Films that contain arsenic: ionisation energy, minimum direct gap and electron affinity

We calculated the ionisation energy, minimum direct gap and electron affinity of 10 films that contain arsenic with PBE, using SIESTA, and list them in the table. The geometries were taken from an earlier relaxation with PBEsol, a method different from the one used here.

\begin{tabular}{lrrrrr}
\hline
crystal & crystal structure & film & ionisation energy (eV) & minimum direct gap (eV) & electron affinity (eV) \\
\hline
GaInSbAs(11-20) & P3m1 & 8.6 Å & 4.777 & 1.2 & 3.57 \\
Mg2As2O7(110) & C2/m & 10.2 Å & 7.416 & 3.4 & 4.01 \\
AlAs(10-10) & wurtzite & 13.9 Å & 5.208 & 1.7 & 3.68 \\
AlGa4SbAs4(010) & Cm & 4.1 Å & 5.066 & 1.6 & 3.47 \\
GaAlAs2(010) & Pmc2\_1 & 20.8 Å & 5.008 & 1.3 & 3.70 \\
AlGaIn2As3P(010) & Cm & 10.3 Å & 4.972 & 1.2 & 4.04 \\
Ga2SbAs(11-20) & R3m & 4.2 Å & 4.872 & 1.6 & 3.53 \\
CoAs2(010) & P2\_1/c & 5.8 Å & 4.822 & 0.4 & 4.56 \\
Ga3As2P(11-20) & P3m1 & 5.9 Å & 5.012 & 0.6 & 4.74 \\
In2AsP(11-20) & R3m & 8.5 Å & 4.997 & 1.2 & 3.75 \\
\hline
\end{tabular}

The ionisation energy ranges from 4.777 eV for GaInSbAs(11-20) up to 7.416 eV for Mg2As2O7(110). Crystals with a higher ionisation energy tend to have a larger minimum direct gap as well. One exception is Ga3As2P(11-20), which has a higher ionisation energy than Ga2SbAs(11-20) (5.012 eV against 4.872 eV) but a smaller minimum direct gap (0.6 eV against 1.6 eV).